# Calculated volumes per atom of crystals of space group I4/mmm

We report the volumes per atom of 10 crystals of space group I4/mmm, calculated at the revPBE+D3(BJ) level with VASP 6.6.1. Unlike the other columns, the mean atomic mass follows from the composition.

```
crystal   volume per atom (Å³)  mean atomic mass (u)
Ga                        17.6                    70
WSi2                      13.0                    80
Cu                        11.1                    64
Sn                        26.0                   119
SrCu2As2                  18.1                    73
I                         36.0                   127
In                        25.7                   115
Sb                        25.5                   122
TiAl3                     14.9                    32
MoSi2                     12.8                    51
```

- Crystals with a higher mean atomic mass tend to have a larger volume per atom as well.
- An exception appears for WSi2 and Ga, where WSi2 has the higher mean atomic mass (80 u against 70 u) but a smaller volume per atom (13.0 Å³ against 17.6 Å³).
- At the two ends of the volume per atom range sit I, with 36.0 Å³, and Cu, with 11.1 Å³.